### Crystals of two elements: density and formation energy

The density and formation energy shown below were computed for 12 crystals of two elements using LDA in VASP 6.6.1. The mean atomic mass is not a result of the calculations but follows directly from the chemical formula.

```
crystal	structure	mean atomic mass (u)	density (g/cm³)	formation energy (eV/atom)
Zn2Al3	P-3m1	42.3	4.2	0.1214
MnFe3	P4/mmm	55.6	8.9	0.0469
Pd3Si2	P-3m1	75.1	8.6	-0.5361
AuPd	R-3m	151.7	16.4	-0.0548
Cr3Te	Fm-3m	70.9	9.1	0.4328
TiO	P-62m	31.9	5.4	-3.0430
IrRu2	C2/c	131.5	16.3	-0.0555
Sc4C3	R-3m	30.8	3.3	-0.3355
AlRe3	Fm-3m	146.4	17.2	0.0078
PdSi	CsCl type	67.3	8.2	-0.3463
Au2Cl3	R-3c	100.1	7.8	-0.1555
GeSn3	P2/m	107.2	5.8	0.0448
```

At one end of the range stands AlRe3, with a density of 17.2 g/cm³, and at the other Sc4C3, with 3.3 g/cm³. In most cases, a crystal with a higher mean atomic mass than another also has a higher density. Among the departures from this tendency is GeSn3. Its mean atomic mass of 107.2 u exceeds the 55.6 u of MnFe3, whereas its density (5.8 g/cm³) is lower than the 8.9 g/cm³ found for MnFe3. It may seem surprising that GeSn3 is less dense than MnFe3 while having heavier atoms. The explanation is the volume per atom: 30.9 Å³ for GeSn3 against 10.4 Å³ for MnFe3. As density equals mean atomic mass divided by volume per atom, the extra room settles the comparison.